## Maximum atomic spin moment and maximum gap near the Fermi level computed for hafnium-doped crystals

Here are 7 hafnium-doped crystals. For each I give the maximum atomic spin moment and maximum gap near the Fermi level as I calculated them at the PBE level with SIESTA. Before these calculations I had relaxed the crystal structures with PBEsol.

<table>
<tr><th>crystal</th><th>crystal structure</th><th>defect</th><th>max. spin moment of an atom (μB)</th><th>max. gap near the Fermi level (eV)</th></tr>
<tr><td>Li2NbAsO6</td><td>R3</td><td>Hf-doped, cell of 40 atoms</td><td>0.104</td><td>2.840</td></tr>
<tr><td>NaLiTa2O6</td><td>R3</td><td>Hf-doped, cell of 40 atoms</td><td>0.116</td><td>3.110</td></tr>
<tr><td>LiNbO3</td><td>R3c</td><td>Hf-doped, cell of 40 atoms</td><td>0.116</td><td>3.363</td></tr>
<tr><td>Li5TaO5</td><td>C2/m</td><td>Hf-doped, cell of 66 atoms</td><td>0.153</td><td>3.759</td></tr>
<tr><td>Y2AlGaO6</td><td>R3</td><td>Hf-doped, cell of 40 atoms</td><td>0.397</td><td>3.974</td></tr>
<tr><td>LaYAl2O6</td><td>R32</td><td>Hf-doped, cell of 40 atoms</td><td>0.396</td><td>4.357</td></tr>
<tr><td>LuYF6</td><td>P2/m</td><td>Hf-doped, cell of 32 atoms</td><td>0.646</td><td>6.486</td></tr>
</table>

Where the maximum atomic spin moment is larger, the maximum gap near the Fermi level is mostly larger as well. One case that goes against this is Hf-doped Y2AlGaO6 and Hf-doped LaYAl2O6: Hf-doped Y2AlGaO6 has the larger maximum atomic spin moment of the two (0.397 μB against 0.396 μB), yet its maximum gap near the Fermi level of 3.974 eV is smaller than the 4.357 eV of Hf-doped LaYAl2O6.

The 3 crystals that contain yttrium have a mean maximum gap near the Fermi level of 4.939 eV. For the others it is 3.268 eV. The maximum gap near the Fermi level ranges from 2.840 eV for Hf-doped Li2NbAsO6 up to 6.486 eV for Hf-doped LuYF6.